## Point defects in crystals that contain silicon: change in volume per atom and distance to the site's neighbours

Here 16 point defects in crystals that contain silicon appear with their change in volume per atom and distance to the site's neighbours, each computed with PET-OMAD-S using UPET.

```
crystal	crystal structure	defect	change in volume (%)	mean distance to neighbours (Å)
SiC	P6_3mc	N-doped, cell of 32 atoms	-0.62	1.9153
Si7SnC8	Cm	6.25% N	-0.50	1.9463
Zn2SiGeN4	Pc	12.5% Al	-0.38	1.9232
Si3Ge	R3m	12.5% As, +4.5% biaxial strain in the (0001) plane	-0.21	2.4989
Si5Sn	C2/m	16.7% In	0.01	2.5296
ZrSi2	Cmcm	5% Ge	0.42	2.7261
Si	C2/m	As-doped, cell of 32 atoms	0.46	2.4658
SrAg2Si2	I4/mmm	Ge-doped, cell of 25 atoms	0.64	2.3945
MoSiC2	R3m	14.3% Ta	0.89	2.0874
Zr2TaSiC4	P3m1	Ga-doped, cell of 32 atoms	1.00	2.1607
NbReSi	P-62m	Ge-doped, cell of 27 atoms	1.07	2.5324
SrSiO3	cubic perovskite	Ba-doped, cell of 40 atoms	1.46	2.6398
Si5Ge3	R3m	Sb-doped, cell of 32 atoms	1.62	2.5774
SiGe2Sn	P-4m2	6.25% Sb	1.65	2.7144
Ni4Si3Ge	R3	12.5% Pd	3.17	2.6528
Ti4Si5Ge3	C2	20% Sb	6.10	2.7853
```

- Ti4Si5Ge3 with 20% Sb has the largest distance to the site's neighbours in the table, 2.7853 Å, and N-doped SiC the smallest, 1.9153 Å.
- In most pairs of crystals, the one with the larger change in volume per atom also has the larger distance to the site's neighbours.
- Compare Ge-doped NbReSi with ZrSi2 with 5% Ge: Ge-doped NbReSi has the larger change in volume per atom (1.07 % versus 0.42 %) but the smaller distance to the site's neighbours (2.5324 Å versus 2.7261 Å).
- We split the table: the 4 crystals that contain carbon average 2.0274 Å in distance to the site's neighbours, the others 2.5367 Å.